# A table of volume per atom and maximum zone-centre phonon frequency without LO shift for crystals of three elements

The table below lists the volume per atom and maximum zone-centre phonon frequency without LO shift of 12 crystals of three elements, all calculated with WC in SIESTA 5.4.2.

```json
[
  {"crystal": "KBaI3", "structure": "Pnma", "volume per atom (Å³)": 47.04, "max. phonon at Γ, no LO shift (cm⁻¹)": 126.62},
  {"crystal": "GaIn3Sb4", "structure": "Pmm2", "volume per atom (Å³)": 33.64, "max. phonon at Γ, no LO shift (cm⁻¹)": 204.24},
  {"crystal": "BaPbBr6", "structure": "R-3m", "volume per atom (Å³)": 33.60, "max. phonon at Γ, no LO shift (cm⁻¹)": 168.37},
  {"crystal": "HgPb2Te3", "structure": "P-3m1", "volume per atom (Å³)": 31.51, "max. phonon at Γ, no LO shift (cm⁻¹)": 117.56},
  {"crystal": "Cs2PtC2", "structure": "P-3m1", "volume per atom (Å³)": 27.66, "max. phonon at Γ, no LO shift (cm⁻¹)": 1804.86},
  {"crystal": "Ge2TeS", "structure": "Pm", "volume per atom (Å³)": 24.62, "max. phonon at Γ, no LO shift (cm⁻¹)": 231.31},
  {"crystal": "Mg2CdAg", "structure": "Heusler", "volume per atom (Å³)": 19.02, "max. phonon at Γ, no LO shift (cm⁻¹)": 246.90},
  {"crystal": "Ta2Al3Co", "structure": "R-3m", "volume per atom (Å³)": 14.50, "max. phonon at Γ, no LO shift (cm⁻¹)": 563.13},
  {"crystal": "HfNiSi2", "structure": "P4/mmm", "volume per atom (Å³)": 13.93, "max. phonon at Γ, no LO shift (cm⁻¹)": 361.00},
  {"crystal": "LaZn3C2", "structure": "P6/mmm", "volume per atom (Å³)": 13.43, "max. phonon at Γ, no LO shift (cm⁻¹)": 359.23},
  {"crystal": "Li2HCl", "structure": "R-3m", "volume per atom (Å³)": 12.97, "max. phonon at Γ, no LO shift (cm⁻¹)": 750.36},
  {"crystal": "AlNiCu2", "structure": "F-43m", "volume per atom (Å³)": 11.70, "max. phonon at Γ, no LO shift (cm⁻¹)": 330.28}
]
```

On the whole, maximum zone-centre phonon frequency without LO shift and volume per atom pull in opposite directions here: where the maximum zone-centre phonon frequency without LO shift is higher, the volume per atom is usually smaller. Exceptions exist. Take Cs2PtC2: its maximum zone-centre phonon frequency without LO shift, 1804.86 cm⁻¹, is higher than that of AlNiCu2, 330.28 cm⁻¹. Yet its volume per atom, 27.66 Å³, is larger than that of AlNiCu2, 11.70 Å³. At the top end of the volume per atom range sits KBaI3 with 47.04 Å³, and at the bottom end sits AlNiCu2 with 11.70 Å³.